Band gap and electron affinity, calculated with HISS in the unnamed plane-wave code, for 9 films that contain zinc. Values are below. Structures were relaxed beforehand with a different method, HSE06.

```
crystal	crystal structure	film	band gap (eV)	electron affinity (eV)
ZnSiO3(11-20)	R-3	7.1 Å	5.7	3.077
TiZnO3(10-11)	R-3	16.7 Å	5.4	2.975
ZnCN2(110)	I-42d	9.3 Å	5.2	2.172
ZrZnN2(11-20)	P3m1	6.5 Å	3.7	1.534
Zn2Cd2SeS3(11-20)	R3m	10.0 Å	3.1	3.701
ZnP2(100)	Pna2_1	4.6 Å	2.6	3.066
ZnAlPS(11-20)	R3m	5.7 Å	2.2	4.177
Mg2ZnCdSe4(100)	I-42m	11.8 Å	1.8	5.129
ZnTe(11-20)	P6_422	11.4 Å	1.4	4.090
```

Largest value of band gap is for ZnSiO3(11-20) (5.7 eV). Smallest is for ZnTe(11-20) (1.4 eV). Band gap and electron affinity tend to move in opposite directions here. There are exceptions. ZnSiO3(11-20) and ZrZnN2(11-20) go against this. Band gap: 5.7 eV for ZnSiO3(11-20), 3.7 eV for ZrZnN2(11-20). Electron affinity: 3.077 eV for ZnSiO3(11-20), 1.534 eV for ZrZnN2(11-20). So ZnSiO3(11-20) has the larger band gap but the larger electron affinity.